Results for crystals of two elements: density of states near the Fermi level and Fermi velocity

Calculations with PBEsol, run in FLEUR, provide the density of states near the Fermi level and Fermi velocity of the 20 crystals of two elements below. The crystal structures come from an earlier relaxation with a different method, r2SCAN. Unlike the other columns, the mean atomic mass follows directly from the formula, not from the calculations.

```
crystal	DOS within 0.2 eV of the Fermi level (states/eV per atom)	mean atomic mass (u)	mean Fermi velocity (×10⁵ m/s)
MgPd (CsCl type)	0.43	65.4	6.138
LaAg2 (P6/mmm)	0.84	118.2	4.259
Hf2Ag (I4/mmm)	0.42	155.0	4.552
LiAg (CsCl type)	0.30	57.4	10.113
ZrSi (Cmmm)	0.48	59.7	4.345
TiS (NiAs type)	0.64	40.0	2.735
Y2C (R-3m)	0.93	63.3	2.153
NbNi3 (I4/mmm)	0.42	67.2	3.995
LiPd (CsCl type)	0.36	56.7	7.317
Al3Cu (Cu3Au type)	0.36	36.1	12.059
CoPt3 (Cu3Au type)	1.43	161.0	3.193
PdBi (CsCl type)	0.40	157.7	10.107
LaZn2 (P6/mmm)	1.10	89.9	3.133
ZnCd (Fd-3m)	0.37	88.9	15.257
Al2Ir (antifluorite)	0.42	82.1	8.475
Ta3In (P4/mmm)	0.57	164.4	3.658
YS (rock salt)	0.46	60.5	8.688
TaRu3 (Cu3Au type)	1.13	121.0	4.778
GaCo (CsCl type)	0.71	64.3	2.652
Cu2Pd (I4/mmm)	0.28	77.8	8.457
```

The Fermi velocity ranges from 2.153 ×10⁵ m/s for Y2C to 15.257 ×10⁵ m/s for ZnCd. The table shows a tendency for the density of states near the Fermi level to be lower when the Fermi velocity is higher. One exception involves TaRu3 and TiS. The Fermi velocity of TaRu3 (4.778 ×10⁵ m/s) exceeds that of TiS (2.735 ×10⁵ m/s), while its density of states near the Fermi level (1.13 states/eV per atom) is higher than that of TiS (0.64 states/eV per atom). ZnCd and Cu2Pd also break the tendency. The Fermi velocity of ZnCd is higher (15.257 ×10⁵ m/s against 8.457 ×10⁵ m/s), but its density of states near the Fermi level is higher, at 0.37 states/eV per atom against 0.28 states/eV per atom.